# Mean nearest-neighbour distance and surface energy for a set of films that contain selenium

Each row gives the calculated mean nearest-neighbour distance and surface energy of one of 14 films that contain selenium (PET-MAD-S 1.6, UPET).

```
crystal           crystal structure    film  mean nearest-neighbour distance (Å)  surface energy (J/m²)
Zn3BeSeS3(11-20)                R3m   7.5 Å                               2.2123                   0.42
CdCu2GeSe4(100)               I-42m  11.5 Å                               2.3683                   0.70
Ti3SeS2(010)                     Cm   4.9 Å                               2.4407                   1.41
Zn2Cd3TeSe4(010)                 Cm   4.3 Å                               2.4812                   0.30
PtTeSe(11-20)                  P3m1   3.9 Å                               2.4905                   0.57
CdHgSeS(11-20)                 P3m1   4.2 Å                               2.4941                   0.24
NaGaSe2(101)                 I4/mcm   9.9 Å                               2.5141                   0.49
Cd2SeS(11-20)                  P3m1   6.3 Å                               2.5161                   0.40
CdSe(110)               zinc blende   4.3 Å                               2.5719                   0.31
Cd3TeSeS(010)                  Imm2   6.6 Å                               2.5915                   0.38
Hg2TeSe(11-20)                 P3m1   4.6 Å                               2.6273                   0.14
Pb2SeS(11-20)                  P3m1   4.2 Å                               2.7154                   0.22
Pb4SeS3(11-20)                 R-3m   4.2 Å                               2.7216                   0.22
Pb3TeSe2(010)                  C2/m  20.2 Å                               3.0084                   0.35
```

The mean nearest-neighbour distance ranges from 2.2123 Å for Zn3BeSeS3(11-20) to 3.0084 Å for Pb3TeSe2(010). In most pairs of crystals, the one with the larger mean nearest-neighbour distance has the lower surface energy.

The trend fails for Cd2SeS(11-20) against Zn2Cd3TeSe4(010). With the larger mean nearest-neighbour distance (2.5161 Å against 2.4812 Å), Cd2SeS(11-20) has the higher surface energy (0.40 J/m² against 0.30 J/m²). Cd3TeSeS(010) is another exception: its mean nearest-neighbour distance is larger than that of CdHgSeS(11-20) (2.5915 Å against 2.4941 Å), yet its surface energy of 0.38 J/m² is higher than the 0.24 J/m² of CdHgSeS(11-20).